## A table of mean nearest-neighbour distance and density for crystals of two elements

Below you will find 14 crystals of two elements. Their mean nearest-neighbour distance and density were calculated with PBE+D3, and CP2K was the program used. Keep in mind that the mean atomic mass needs no calculation of this kind, since the formula already fixes it.

| crystal | structure | mean nearest-neighbour distance (Å) | density (g/cm³) | mean atomic mass (u) |
|---|---|---|---|---|
| Cs3Sb | P6_3/mmc | 3.8927 | 3.75 | 130.12 |
| BaCd | CsCl type | 3.6749 | 5.43 | 124.87 |
| NaBi2 | cubic Laves | 3.5139 | 7.06 | 146.98 |
| CsAu2 | P6/mmm | 3.0700 | 8.67 | 175.62 |
| InSb | zinc blende | 2.8586 | 5.46 | 118.29 |
| LaGa2 | P6/mmm | 2.7654 | 6.54 | 92.79 |
| HgSe | wurtzite | 2.6794 | 7.82 | 139.78 |
| LiBr | zinc blende | 2.5038 | 2.98 | 43.42 |
| ZnSe | P6_3mc | 2.4583 | 5.24 | 72.18 |
| InN | zinc blende | 2.1850 | 6.66 | 64.41 |
| AgF2 | Pbca | 2.1218 | 5.73 | 48.62 |
| SiO2 | fluorite | 1.9800 | 4.17 | 20.03 |
| ZnO | P4_2/mnm | 1.9641 | 5.26 | 40.69 |
| CaN2 | I4/mmm | 1.6289 | 2.94 | 22.70 |

As a general pattern, the mean atomic mass tends to be higher where the density is higher. Some crystals may not follow it. Looking closely, AgF2 and Cs3Sb do not fit the pattern. The density is 5.73 g/cm³ for AgF2 and 3.75 g/cm³ for Cs3Sb, while the mean atomic mass is 48.62 u for AgF2 and 130.12 u for Cs3Sb, so the mean atomic mass of AgF2 is lower. Since density is mean atomic mass divided by volume per atom, heavier atoms can be outweighed by a larger volume. That is what happens for Cs3Sb: its volume per atom is 57.545 Å³, against 14.093 Å³ for AgF2, so it ends up less dense despite its heavier atoms. Among these crystals, CsAu2 has the highest density (8.67 g/cm³). The lowest value, 2.94 g/cm³, is found for CaN2.